# Lattice parameter a, lattice parameter b and Fermi velocity across crystals of space group Cmcm that contain boron

We calculate the lattice parameter a, lattice parameter b and Fermi velocity of 7 crystals of space group Cmcm that contain boron with LDA, running SIESTA, and collect the results in this table.

| crystal | a (Å) | b (Å) | mean Fermi velocity (×10⁵ m/s) |
|---|---|---|---|
| HfB | 3.456 | 8.9937 | 4.057 |
| NbB | 3.260 | 8.6483 | 6.017 |
| TaB | 3.240 | 8.5887 | 6.702 |
| TiB | 3.228 | 8.3623 | 3.757 |
| WB | 3.133 | 8.4087 | 6.818 |
| MoB | 3.116 | 8.4253 | 5.996 |
| NiB | 2.877 | 7.2437 | 4.585 |

- As a rule, though not without exceptions, the lattice parameter a is larger where the lattice parameter b is larger.
- MoB and TiB run against this tendency: MoB has the larger lattice parameter b (8.4253 Å against 8.3623 Å), yet its lattice parameter a is smaller (3.116 Å against 3.228 Å).
- At 3.456 Å, the lattice parameter a of HfB is the largest in the table. NiB sits at the other end with 2.877 Å.